**Computed minimum direct gap and ionisation energy of films that contain tellurium**

Calculated values of minimum direct gap and ionisation energy follow for 9 films that contain tellurium. Method: PBEsol. Program: CP2K.

```
crystal             crystal structure                     film  minimum direct gap (eV)  ionisation energy (eV)
Pb2TeSe(100)                     C2/m                   21.7 Å                      0.3                   3.904
Cd2Pb3Te2S3(11-20)                R3m                    6.3 Å                      0.4                   4.519
SnPbTeS(100)                     Pmmn                    8.7 Å                      0.4                   4.243
GePbTe2(100)                        –  12 Å, Pb at the surface                      0.5                   4.170
Sn2Sb2Te5(010)                     Cm                   12.4 Å                      0.5                   4.413
Ge4SnTe2S3(11-20)                 R3m                    8.1 Å                      0.9                   4.809
Zn5TeSe2S2(010)                  Imm2                    8.0 Å                      1.6                   5.124
ZnTe(10-10)                         –   7 Å, Te at the surface                      1.8                   4.923
HgCdTe2(11-20)                   P3m1                    4.6 Å                      2.2                   4.969
```

The trend is positive. Crystals whose ionisation energy is higher usually show a larger minimum direct gap. Compare Cd2Pb3Te2S3(11-20) and GePbTe2(100). Ionisation energy: 4.519 eV and 4.170 eV. Minimum direct gap: 0.4 eV and 0.5 eV. So Cd2Pb3Te2S3(11-20) has the higher ionisation energy but the smaller minimum direct gap. The 4 crystals that contain lead have a mean minimum direct gap of 0.4 eV. The others average 1.4 eV. HgCdTe2(11-20) has the largest minimum direct gap in the table, at 2.2 eV. Pb2TeSe(100) has the smallest, at 0.3 eV.